Calculations with r2SCAN+rVV10, run in VASP, supplied the band gaps of the 15 crystals of space group Cm that contain selenium collected in the table below. These calculations started from structures already relaxed with PBE+D3(BJ). The mean atomic mass listed in the table is not a result of the calculations. It follows directly from the chemical formula.

```
crystal       band gap (eV)  mean atomic mass (u)
Ta2PdSe4S2             0.00                    94
Sc2Sb2Te5Se            0.26                   105
Bi3Sb3Te5Se4           0.18                   130
NbMoSe4                0.00                    84
NbW3Se5S3              0.00                    95
In3Sb3Te5Se4           0.00                   111
Ta2PdSe2S4             0.00                    84
Sb2As2Te3Se3           0.19                   101
Mo2SeS3                0.81                    61
Pt5Se7S3               0.00                   108
MoTeSe                 0.61                   101
Sb4Te3Se2S             0.28                   106
Bi5SbTe8Se             0.24                   151
TaMo2SeS5              0.00                    68
In2SeS                 0.92                    85
```

A near tie in mean atomic mass (84 u for NbMoSe4, 85 u for In2SeS) does not carry over to the band gap, which is 0.00 eV for NbMoSe4 and 0.92 eV for In2SeS. The mean atomic mass and the band gap show no clear connection in this table. A mean band gap of 0.00 eV for the 3 crystals that contain tantalum stands against 0.29 eV for all the others.